**Calculated elastic constant C33, minimum optical phonon frequency and mean nearest-neighbour distance for crystals that contain boron**

The following table contains calculated values: the elastic constant C33, minimum optical phonon frequency and mean nearest-neighbour distance of 6 crystals that contain boron, obtained with GFN1-xTB in tblite.

```json
[
  {"crystal": "B4As2PN", "structure": "P-42m", "C33 (GPa)": 339.1, "min. optical phonon at Γ (cm⁻¹)": 207.01, "mean nearest-neighbour distance (Å)": 1.828},
  {"crystal": "B4P3N", "structure": "R3m", "C33 (GPa)": 456.1, "min. optical phonon at Γ (cm⁻¹)": 162.06, "mean nearest-neighbour distance (Å)": 1.831},
  {"crystal": "B4As2PN", "structure": "R3m", "C33 (GPa)": 436.4, "min. optical phonon at Γ (cm⁻¹)": 109.95, "mean nearest-neighbour distance (Å)": 1.857},
  {"crystal": "InB3P4", "structure": "R3m", "C33 (GPa)": 37.6, "min. optical phonon at Γ (cm⁻¹)": 32.67, "mean nearest-neighbour distance (Å)": 2.031},
  {"crystal": "B6PN5", "structure": "R32", "C33 (GPa)": 19.6, "min. optical phonon at Γ (cm⁻¹)": -235.33, "mean nearest-neighbour distance (Å)": 1.499},
  {"crystal": "B6PN5", "structure": "P-6m2", "C33 (GPa)": 16.9, "min. optical phonon at Γ (cm⁻¹)": -875.14, "mean nearest-neighbour distance (Å)": 1.565}
]
```

Of the crystals listed, B4P3N has the highest elastic constant C33, 456.1 GPa, and B6PN5 (P-6m2) the lowest, 16.9 GPa. On the whole, the crystals with the higher minimum optical phonon frequency are also those with the higher elastic constant C33. An exception is B4As2PN (P-42m). Its minimum optical phonon frequency of 207.01 cm⁻¹ exceeds the 162.06 cm⁻¹ of B4P3N, but its elastic constant C33, 339.1 GPa, is lower than that of B4P3N, 456.1 GPa. Imaginary phonon frequencies are reported in the table as negative values. Any such value shows that the structure is not stable in this form.